Formation energy and mean nearest-neighbour distance of crystals that contain niobium

Here we have calculated the formation energy and mean nearest-neighbour distance for 8 crystals that contain niobium, using r2SCAN+rVV10 as the method and VASP as the program, and collected the results in a table.

| crystal | formation energy (eV/atom) | mean nearest-neighbour distance (Å) |
|---|---|---|
| Nb3Pd (Cmmm) | −0.17 | 2.776 |
| NbAl3 (I4/mmm) | −0.48 | 2.705 |
| LiNbSe3 (P4mm) | −0.73 | 2.471 |
| Nb2WMoS8 (Pmm2) | −1.13 | 2.435 |
| NbWS4 (Cm) | −1.12 | 2.420 |
| LiNbS3 (P4mm) | −1.00 | 2.341 |
| HfTiNb2C2N2 (P3m1) | −1.26 | 2.200 |
| LiNbO3 (P4mm) | −2.65 | 1.941 |

If we sort the table by mean nearest-neighbour distance, Nb3Pd comes out on top with 2.776 Å, and LiNbO3 sits at the bottom with 1.941 Å. There is a clear trend between the mean nearest-neighbour distance and the formation energy. On the whole, the crystals with a larger mean nearest-neighbour distance also show a higher formation energy.

Not every pair follows the trend, however. Nb2WMoS8 has a larger mean nearest-neighbour distance than LiNbS3, with 2.435 Å compared with 2.341 Å, but its formation energy of −1.13 eV/atom is lower than the −1.00 eV/atom of LiNbS3. Going down a group of the periodic table, the mean nearest-neighbour distance grows steadily in the series LiNbO3 1.941 Å, LiNbS3 2.341 Å, LiNbSe3 2.471 Å.